This table gives computed ionisation energy, band gap and electron affinity for 8 films that contain arsenic. The calculations used PBE as implemented in VASP. We used structures relaxed previously with LDA.

| crystal | crystal structure | film | ionisation energy (eV) | band gap (eV) | electron affinity (eV) |
|---|---|---|---|---|---|
| AlBAs2(11-20) | R3m | 12.8 Å | 4.68 | 0.2 | 4.53 |
| SbAs(11-20) | R3m | 6.1 Å | 4.61 | 0.2 | 4.41 |
| B6AsP2N3(10-10) | P31m | 8.7 Å | 4.44 | 0.5 | 3.92 |
| Sn2AsI(11-20) | R-3m | 4.2 Å | 4.37 | 0.8 | 3.61 |
| AlGaSbAs(11-20) | P3m1 | 8.3 Å | 5.00 | 1.0 | 3.96 |
| GaAlAs2(010) | Cm | 9.9 Å | 5.26 | 1.4 | 3.88 |
| Ga3AsP2(100) | I-4m2 | 3.9 Å | 5.23 | 1.7 | 3.50 |
| LiAsO3(11-20) | R-3 | 9.6 Å | 7.44 | 3.0 | 4.48 |

We observe a positive trend between the band gap and the ionisation energy. Exceptions may occur. Sn2AsI(11-20) and AlBAs2(11-20) run against this trend. Sn2AsI(11-20) has the larger band gap (0.8 eV against 0.2 eV). Yet its ionisation energy is lower (4.37 eV against 4.68 eV).